## Computed density of states near the Fermi level and work function for films that contain aluminium

Listed below are 8 films that contain aluminium together with their density of states near the Fermi level and work function. These quantities were computed at the PBE level, and PySCF 2.15.1 was used for all calculations. Prior to these calculations, all structures were relaxed at the PBEsol level.

```
crystal           crystal structure                     film  DOS within 0.2 eV of the Fermi level (states/eV per atom)  work function (eV)
Al3Rh(111)               Cu3Au type                    6.7 Å                                                      0.428                 4.5
AlPt4Si3(100)                     –  11 Å, Al at the surface                                                      0.450                 4.3
AlCu(11-20)                       –  10 Å, Al at the surface                                                      0.287                 4.0
Al4Cu(001)                     I4/m                    7.9 Å                                                      0.304                 4.2
Al5Sb2As3(11-20)                  –   9 Å, Sb at the surface                                                      0.268                 4.9
AlAs(11-20)                       –   9 Å, As at the surface                                                      0.249                 5.2
Al5Cu7Sn2(11-20)                  –  10 Å, Sn at the surface                                                      0.225                 4.2
Al6Ag(11-20)                    R-3                    7.5 Å                                                      0.357                 4.3
```

Of all entries, AlAs(11-20) shows the largest work function (5.2 eV) and AlCu(11-20) the smallest (4.0 eV). When the work function is compared with the density of states near the Fermi level, no clear pattern emerges. A mean work function of 4.1 eV is obtained for the 3 crystals that contain copper, and one of 4.6 eV for the remaining crystals.